Calculated volume per atom, density and formation energy of crystals of space group Imm2 that contain antimony

Using PBEsol in Quantum ESPRESSO 7.5, we obtained the volume per atom, density and formation energy of 15 crystals of space group Imm2 that contain antimony. The table shows them. The mean atomic mass comes from the chemical formula, not from the calculations.

```
crystal,volume per atom (Å³),density (g/cm³),mean atomic mass (u),formation energy (eV/atom)
In2AuSb3,32.4,6.764,132,0.0534
GaIn2SbN2,18.7,6.657,75,0.0368
NbSbCS,16.6,6.459,65,-0.0511
GaIn4Sb3N2,23.9,6.408,92,0.0734
In2BSb3,28.0,5.987,101,0.2047
GaIn2Sb2As,30.2,5.663,103,-0.1100
Ga2InSbAs2,26.2,5.546,88,-0.1857
In5Sb3P2,30.5,5.450,100,-0.0970
Al2Ga3Sb3N2,20.1,5.435,66,-0.1074
GaIn4Sb2P3,27.7,5.185,87,-0.1239
AlIn2Sb2P,29.2,5.026,89,-0.1236
Al2Ga3Sb3As2,26.2,4.924,78,-0.1892
Al2InSbAs2,26.4,4.622,73,-0.2512
Al2Ga3Sb3P2,25.0,4.587,69,-0.2069
Sc2Al2GaSb5,31.0,4.409,82,-0.2026
```

The volume per atom is largest for In2AuSb3, at 32.4 Å³, and smallest for NbSbCS, at 16.6 Å³. A trend links the two properties. When the mean atomic mass is higher, the volume per atom is usually larger as well. GaIn4Sb3N2 and Al2InSbAs2 go against this trend. The mean atomic mass of GaIn4Sb3N2 is higher (92 u against 73 u). Yet its volume per atom is smaller: 23.9 Å³ against 26.4 Å³. For the 3 crystals that contain nitrogen, the volume per atom averages 20.9 Å³. The remaining crystals average 27.4 Å³. In the series Al2Ga3Sb3N2 20.1 Å³, Al2Ga3Sb3P2 25.0 Å³, Al2Ga3Sb3As2 26.2 Å³, one element moves down its group. The volume per atom rises at each step. Calculations of this kind cannot confirm that each crystal can be made. Some of them exist only on paper.